# Computed values of defect formation energy, outward shift of the neighbours and maximum shift of a host atom for point defects in crystals that contain antimony

CP2K calculations at the LDA level were carried out for 16 point defects in crystals that contain antimony, and the resulting defect formation energy, outward shift of the neighbours and maximum shift of a host atom are tabulated below.

```
crystal	crystal structure	defect	defect formation energy (eV)	mean outward shift of neighbours (Å)	max. shift of a host atom (Å)
BiSb5Te6Se3	Cm	Te vacancy (site 5 of 6), cell of 44 atoms	1.600	-0.11	0.24
Al2Ga3Sb4As	Imm2	Ga-on-Al antisite (next to 2 As and 2 Sb), cell of 50 atoms	0.217	0.00	0.01
Sb4Se3S3	Pm	Sb vacancy (next to 3 S and 3 Se), cell of 39 atoms	2.434	-0.27	1.86
TiSb2	I4/mcm	Ti vacancy, cell of 23 atoms	2.130	0.01	0.07
Al6GaSb2As5	R3m	As-on-Sb antisite (next to 4 Al), cell of 42 atoms	-0.809	-0.14	0.14
Sb6Te7Se2	C2/m	Sb vacancy (site 2 of 2), cell of 29 atoms	1.637	0.03	0.24
GeBiSb3Te7	P3m1	Sb-on-Te antisite (site 4 of 7), cell of 36 atoms	0.763	-0.08	0.09
GaIn2Sb3	P3m1	Ga vacancy, cell of 23 atoms	2.069	-0.31	0.79
AlSb	zinc blende	Al vacancy, cell of 31 atoms	2.514	-0.26	0.26
In2SbP	P3m1	In vacancy (next to 1 P and 3 Sb), cell of 35 atoms	1.704	-0.50	0.57
BiSbSe3	–	Se vacancy (next to 3 Bi and 3 Sb), sheet, cell of 34 atoms	1.789	-0.10	0.23
Ge4Sb2Te7	R-3m	Te vacancy (site 2 of 4), cell of 51 atoms	1.486	-0.20	0.22
GaGe2SbTe5	P3m1	Te-on-Ga antisite, cell of 36 atoms	0.676	0.15	0.19
Ga2SbAs	P-4m2	Sb-on-As antisite, cell of 32 atoms	0.348	0.12	0.13
GeSb2Te4	R3m	Ge vacancy, cell of 27 atoms	0.920	-0.02	0.23
Bi3SbTe6	–	Te vacancy (site 5 of 6), sheet, cell of 19 atoms	1.329	-0.07	0.16
```

The largest outward shift of the neighbours in the table is found for the Te-on-Ga antisite in GaGe2SbTe5 (0.15 Å), the smallest for the In vacancy in In2SbP (-0.50 Å). Where the outward shift of the neighbours is larger, the maximum shift of a host atom is, as a rule, smaller. An exception is formed by the Sb vacancy in Sb6Te7Se2 and the As-on-Sb antisite in Al6GaSb2As5: the outward shift of the neighbours of the Sb vacancy in Sb6Te7Se2 (0.03 Å) is larger than that of the As-on-Sb antisite in Al6GaSb2As5 (-0.14 Å), yet its maximum shift of a host atom (0.24 Å) is larger than that of the As-on-Sb antisite in Al6GaSb2As5 (0.14 Å).